Below are estimated Vickers hardness, elastic constant C44, transverse speed of sound and volume per atom of 8 crystals with the zinc-blende structure. All values come from PET-OMat-S calculations in UPET 0.3.1.

| crystal | estimated Vickers hardness (GPa) | C44 (GPa) | transverse speed of sound (km/s) | volume per atom (Å³) |
|---|---|---|---|---|
| SiC | 28 | 235 | 7.640 | 10.5 |
| AlN | 19 | 177 | 6.265 | 10.7 |
| InN | 8 | 80 | 2.886 | 16.1 |
| AlAs | 6 | 51 | 3.336 | 23.6 |
| SiSn | 6 | 45 | 2.896 | 28.0 |
| InP | 5 | 41 | 2.593 | 26.5 |
| GaSb | 5 | 38 | 2.391 | 30.0 |
| GeSn | 4 | 36 | 2.258 | 30.0 |

Where the volume per atom is larger, the elastic constant C44 is mostly lower. SiSn departs from this. Its volume per atom is larger than that of InP (28.0 Å³ against 26.5 Å³), yet its elastic constant C44 is higher (45 GPa against 41 GPa).